## Point defects in crystals that contain hafnium: distance to the site's neighbours and change in volume per atom

In this section I turn to 11 point defects in crystals that contain hafnium. Their distance to the site's neighbours and change in volume per atom, as listed below, come from calculations with PET-OMat-S+D3(BJ) that I carried out in UPET 0.3.1.

```
crystal     crystal structure                      defect  mean distance to neighbours (Å)  change in volume (%)
Hf3N4                   I-43d   S-doped, cell of 28 atoms                             2.52                  3.73
ZrHf3Se2S6                 Cm   I-doped, cell of 24 atoms                             2.92                  1.55
ZrHfSnS6                 P3m1  Se-doped, cell of 36 atoms                             2.68                  0.81
HfSnSeS3                 P3m1  As-doped, cell of 24 atoms                             2.65                 -0.26
ZrHf2Se4S2               P3m1                    12.5% Cl                             2.66                 -0.40
Zr3HfO8                  Pmm2  Ta-doped, cell of 24 atoms                             1.95                 -1.41
Zr2HfS6                  C2/m                      25% Sb                             2.60                  1.67
Hf3Se2S4                P-3m1                      25% As                             2.78                  0.46
HfWO5                    Pmm2                        5% N                             1.79                  0.70
HfTiO4               P2_12_12                     12.5% F                             2.20                  2.85
HfSeS                      Cm                     16.7% N                             2.05                 -1.73
```

Between change in volume per atom and distance to the site's neighbours the table shows no evident connection.